In the table that follows, 6 crystals of space group Cc that contain antimony are listed together with their mean nearest-neighbour distance and lattice parameter c. These values were not measured but calculated, with PET-MAD-S 1.6 in UPET.

```
crystal   mean nearest-neighbour distance (Å)  c (Å)
BiSbTe3                                2.8970  7.960
Al2GaSb3                               2.6693  7.552
B3SbAs2                                2.0986  6.041
Ga3Sb2As                               2.5311  7.315
Ga2BSb3                                2.4113  7.070
Si5GeSb8                               2.6021  7.910
```

The values of the mean nearest-neighbour distance spanned the range between B3SbAs2, with 2.0986 Å, and BiSbTe3, with 2.8970 Å. Where the lattice parameter c was larger, the mean nearest-neighbour distance was mostly larger too. An exception was found in Si5GeSb8 and Al2GaSb3. Although the lattice parameter c was larger for Si5GeSb8 (7.910 Å) than for Al2GaSb3 (7.552 Å), the mean nearest-neighbour distance of Si5GeSb8 was smaller: 2.6021 Å against 2.6693 Å.